We begin with a table of 11 crystals of space group R32, giving the Young's modulus and mean nearest-neighbour distance of each as calculated with SevenNet-l3i5+D3(BJ) in the program SevenNet 0.13.0.

\begin{tabular}{lrr}
\hline
crystal & Young's modulus (GPa) & mean nearest-neighbour distance (Å) \\
\hline
GaInS3 & 58.2 & 2.48 \\
ZnCdC2O6 & 102.4 & 1.48 \\
CdSnO3 & 120.0 & 2.13 \\
ScAlO3 & 258.0 & 1.96 \\
ScIn3O6 & 164.1 & 2.12 \\
YInO3 & 148.3 & 2.19 \\
AlInO3 & 228.3 & 1.98 \\
YGaO3 & 164.6 & 2.08 \\
Mg2SiCO6 & 118.7 & 1.56 \\
Sr2SiCO6 & 57.6 & 1.65 \\
AlGaO3 & 288.6 & 1.90 \\
\hline
\end{tabular}

No clear tendency links the mean nearest-neighbour distances to the Young's moduli of these crystals. At one end of the range of mean nearest-neighbour distances stands GaInS3, with 2.48 Å. At the other end is ZnCdC2O6, with 1.48 Å.

It should be borne in mind that such calculations cannot tell us whether every one of these crystals can be made. Some exist only on paper.